Crystals of space group Cmcm that contain silver and their density of states near the Fermi level, lattice parameter c and mean nearest-neighbour distance

Below are 6 crystals of space group Cmcm that contain silver. The columns give their density of states near the Fermi level, lattice parameter c and mean nearest-neighbour distance. These values come from r2SCAN+rVV10 calculations in the unnamed plane-wave code. The mean atomic mass does not come from the calculations. The formula fixes it.

```
crystal  DOS within 0.2 eV of the Fermi level (states/eV per atom)  c (Å)  mean atomic mass (u)  mean nearest-neighbour distance (Å)
Ag2Au                                                        0.269   4.74                 137.6                                2.876
ZrAg                                                         0.865   4.76                  99.5                                2.869
InAg2                                                        0.260   4.81                 110.2                                2.916
Ag2Sn                                                        0.275   4.83                 111.5                                2.908
AgO2                                                         0.638   4.51                  46.6                                2.014
AlAg2                                                        0.268   4.59                  80.9                                2.769
```

Ag2Sn has the largest lattice parameter c in the table, at 4.83 Å. AgO2 has the smallest, at 4.51 Å. The mean nearest-neighbour distance mostly grows with the lattice parameter c. A few crystals may break this pattern. ZrAg and Ag2Au go against this tendency. ZrAg has the larger lattice parameter c, 4.76 Å against 4.74 Å. Yet its mean nearest-neighbour distance is smaller, 2.869 Å against 2.876 Å.